A table of volume per atom, formation energy and band gap for crystals of space group Amm2

Here are the volume per atom, formation energy and band gap I calculated for 10 crystals of space group Amm2, using r2SCAN+rVV10 as implemented in VASP.

```
crystal	volume per atom (Å³)	formation energy (eV/atom)	band gap (eV)
CuAgC4N6	12.9	0.30	2.41
GaBAsN	16.3	-0.35	1.72
AlBAsN	16.2	-0.65	1.61
Al4AsP3	20.9	-0.69	1.61
InBAsN	19.4	-0.19	1.23
Pb2SeS	27.2	-0.66	1.16
Cd2SeS	23.3	-0.57	0.28
Si5C7	13.3	0.83	0.00
Mo2Si3Ge	13.8	-0.38	0.00
Ta2Si3Ge	14.9	-0.32	0.00
```

The highest formation energy belongs to Si5C7 and the lowest formation energy belongs to Al4AsP3, with values of 0.83 eV/atom and −0.69 eV/atom. The formation energy tends to move opposite to the volume per atom, in the sense that crystals whose volume per atom is larger mostly have a lower formation energy. An example that does not follow the pattern is InBAsN, whose volume per atom of 19.4 Å³ exceeds the 13.8 Å³ of Mo2Si3Ge, while the formation energy of InBAsN (−0.19 eV/atom) is higher than that of Mo2Si3Ge (−0.38 eV/atom). The 3 crystals that contain silicon have a mean formation energy of 0.04 eV/atom, while the others average −0.40 eV/atom. With each step down the group for the one element that changes, the formation energy increases, as the series AlBAsN −0.65 eV/atom, GaBAsN −0.35 eV/atom, InBAsN −0.19 eV/atom shows.